### Effective electron mass, effective hole mass and band gap of crystals that contain indium

The table below lists the effective electron mass, effective hole mass and band gap of 10 crystals that contain indium, calculated with PBE in SIESTA. Before these calculations, all structures were relaxed with a different method, PBEsol.

```
crystal	electron mass (mₑ)	hole mass (mₑ)	band gap (eV)
MgAlInO4 (R3m)	0.309	2.563	2.6
ScGaIn2O6 (R3)	0.274	2.041	2.4
ZnIn2S4 (spinel)	0.128	0.913	1.5
Y2AlIn2N5 (R-3m)	0.381	0.625	1.4
Al3In2As4P (Imm2)	0.098	0.186	1.3
Ga4InAs2P3 (R3m)	0.102	0.165	0.9
Al3In3SbAs3P2 (P31m)	0.081	0.183	0.9
Y3Sc2InN6 (Pm)	0.251	0.444	0.5
AlGaIn2As4 (Pmm2)	0.035	0.080	0.4
Y3Sc3InN7 (R3m)	0.307	0.649	0.3
```

The largest effective hole mass in the table, 2.563 mₑ, is found for MgAlInO4. At the other end, AlGaIn2As4 has the smallest effective hole mass, 0.080 mₑ. On the whole, the larger the effective hole mass, the larger the effective electron mass. The trend has exceptions. ScGaIn2O6 has a larger effective hole mass than Y2AlIn2N5 (2.041 mₑ against 0.625 mₑ), yet its effective electron mass, 0.274 mₑ, is smaller than that of Y2AlIn2N5, 0.381 mₑ. For the other crystals the mean effective hole mass is 1.206 mₑ, whereas the 4 crystals that contain arsenic average 0.153 mₑ.